# Data set on films that contain scandium, with ionisation energy, minimum direct gap and electron affinity

PBEsol calculations in Quantum ESPRESSO gave the ionisation energy, minimum direct gap and electron affinity listed here for 9 films that contain scandium. The structures used here came from an earlier relaxation with PBE.

```
crystal,crystal structure,film,ionisation energy (eV),minimum direct gap (eV),electron affinity (eV)
La2YSc2InN6(010),–,"7 Å, La at the surface",2.1,0.4,1.65
CaSc2CO2(100),I4/mmm,3.9 Å,2.4,0.6,1.82
Y3Sc2InN6(010),–,"7 Å, Y at the surface",3.4,0.7,2.65
Sc2AlN3(001),Immm,18.5 Å,3.4,0.7,2.78
ScInN2(11-20),R-3m,9.9 Å,4.3,0.4,3.94
ScB2N3(110),C2/m,7.6 Å,5.0,2.2,2.85
ScAgS2(11-20),R3m,7.5 Å,5.8,1.7,4.08
ScAlO3(001),C2/m,19.2 Å,6.1,4.0,2.34
ScTaO4(001),P2/c,10.3 Å,6.7,3.3,3.44
```

In most pairs of crystals, the one with the larger minimum direct gap also had the higher ionisation energy. Against this tendency, CaSc2CO2(100) had a larger minimum direct gap than ScInN2(11-20) (0.6 eV and 0.4 eV) but a lower ionisation energy (2.4 eV and 4.3 eV). A mean minimum direct gap of 2.6 eV was found for the 3 crystals that contain oxygen, and of 1.0 eV for the others.